**Crystals that contain beryllium: formation energy, mean nearest-neighbour distance and density**

Here are 10 crystals that contain beryllium. We calculated their formation energy, mean nearest-neighbour distance and density with PET-MAD-S 1.6, using UPET 0.3.1. One column doesn't come from the calculations: the mean atomic mass. You get that from the formula.

| crystal | structure | mean atomic mass (u) | formation energy (eV/atom) | mean nearest-neighbour distance (Å) | density (g/cm³) |
|---|---|---|---|---|---|
| MgBeC4 | Cmmm | 14 | 0.4922 | 1.493 | 2.0 |
| Mg3BeC2 | Pn-3m | 18 | 0.2531 | 2.258 | 2.5 |
| CaBe2Ge2 | P4/nmm | 41 | −0.3025 | 2.483 | 4.3 |
| Zn3Be2Se4S | I-4m2 | 56 | −0.9133 | 2.322 | 4.7 |
| HfBeAg2S4 | I-42m | 66 | −0.9129 | 2.272 | 5.2 |
| BeSn2PbAs4 | I-4 | 94 | −0.0173 | 2.464 | 5.7 |
| ZnBePb2As4 | P1 | 99 | −0.0989 | 2.409 | 6.5 |
| Be2Cd4Te5Se | Pmm2 | 99 | −0.5413 | 2.622 | 5.5 |
| BeAuSb | P6_3mc | 109 | 0.0597 | 2.475 | 8.9 |
| BeSn2Pb2Te5 | P4mm | 130 | −0.0417 | 2.946 | 7.1 |

Put the mean nearest-neighbour distance next to the mean atomic mass. Mostly, when one goes up, so does the other. Here's an exception. The mean nearest-neighbour distance of CaBe2Ge2, 2.483 Å, is larger than the 2.409 Å of ZnBePb2As4. Even so, the mean atomic mass of CaBe2Ge2 is lower: 41 u, where ZnBePb2As4 has 99 u.

Here's a pair worth a look. Mean nearest-neighbour distance: 2.483 Å for CaBe2Ge2, 2.475 Å for BeAuSb. Close. Mean atomic mass: 41 u and 109 u. Not close. The mean nearest-neighbour distance runs from 1.493 Å for MgBeC4 up to 2.946 Å for BeSn2Pb2Te5.